### Crystals that contain aluminium and their Young's modulus and Grüneisen parameter

Calculations with PET-OMAD-S in UPET 0.3.1 provided the Young's modulus and Grüneisen parameter for the 11 crystals that contain aluminium in the following table.

```
crystal,structure,Young's modulus (GPa),Grüneisen parameter at 300 K
AlIn2Sb3,I-4m2,59.5,0.66
TiAl2,Cmcm,158.1,1.47
AlNiCu,Imm2,148.8,1.82
Al2BAs3,P3m1,109.9,0.59
Ba2SrAl3Ge3H3,R3,84.8,1.48
Al2O3,Cmc2_1,120.4,-0.47
Al4SbAs3,P3m1,80.4,0.45
Li3Al2,R-3m,74.4,1.25
GaAlN2,Cm,269.7,0.72
AlBPN,R3m,252.4,0.76
AlB2P3,Imm2,209.6,0.90
```

The Young's modulus ranges from 59.5 GPa for AlIn2Sb3 to 269.7 GPa for GaAlN2. The Young's modulus and the Grüneisen parameter show no clear relation in this table. Split by whether they contain boron, the crystals give mean values of Young's modulus of 190.6 GPa for the 3 that do and 124.5 GPa for those that do not.